This table covers 16 oxygen interstitials. For each, the density of states near the Fermi level, maximum shift of a host atom and defect formation energy were computed with PBEsol. Quantum ESPRESSO was used.

| crystal | crystal structure | defect | DOS within 0.4 eV of the Fermi level (states/eV per atom) | max. shift of a host atom (Å) | defect formation energy (eV) |
|---|---|---|---|---|---|
| VC | rock salt | O interstitial, cell of 33 atoms | 0.465 | 0.417 | 2.55 |
| TiB2 | P6/mmm | O interstitial, cell of 25 atoms | 0.182 | 0.207 | 2.47 |
| Pt | fcc | O interstitial, cell of 28 atoms | 1.342 | 0.240 | 2.41 |
| TiN | Immm | O interstitial, +1% biaxial strain in the (110) plane, cell of 33 atoms | 0.416 | 0.296 | 2.14 |
| TiTaC2 | R-3m | O interstitial, cell of 29 atoms | 0.283 | 0.231 | 1.93 |
| AgAu2 | P-3m1 | O interstitial, cell of 28 atoms | 0.312 | 0.195 | 1.52 |
| ZrC | rock salt | O interstitial, cell of 33 atoms | 0.162 | 0.144 | 0.56 |
| Cu | fcc | O interstitial, cell of 28 atoms | 0.275 | 0.159 | 0.43 |
| TaWMo2Si8 | Pmmm | O interstitial, cell of 25 atoms | 0.203 | 0.156 | 0.41 |
| Ba2TiNbO6 | P4/mmm | O interstitial, cell of 31 atoms | 0.127 | 1.025 | -0.29 |
| ScP | rock salt | O interstitial, cell of 33 atoms | 0.150 | 0.409 | -1.52 |
| TiGa | P4/mmm | O interstitial, cell of 33 atoms | 0.675 | 0.230 | -2.80 |
| K | fcc | O interstitial, cell of 28 atoms | 0.690 | 0.634 | -3.20 |
| Al | fcc | O interstitial, cell of 28 atoms | 0.378 | 0.135 | -3.55 |
| ZrZn | CsCl type | O interstitial, cell of 33 atoms | 0.493 | 0.412 | -3.71 |
| Zr3ZnCu2 | Fd-3m | O interstitial, cell of 25 atoms | 0.942 | 0.037 | -6.39 |

Between defect formation energy and maximum shift of a host atom, no clear connection appears in this table. The maximum shift of a host atom ranges from 0.037 Å for the O interstitial in Zr3ZnCu2 to 1.025 Å for the O interstitial in Ba2TiNbO6.

The defects are neutral. Their energies are given for atoms exchanged with the pure elements.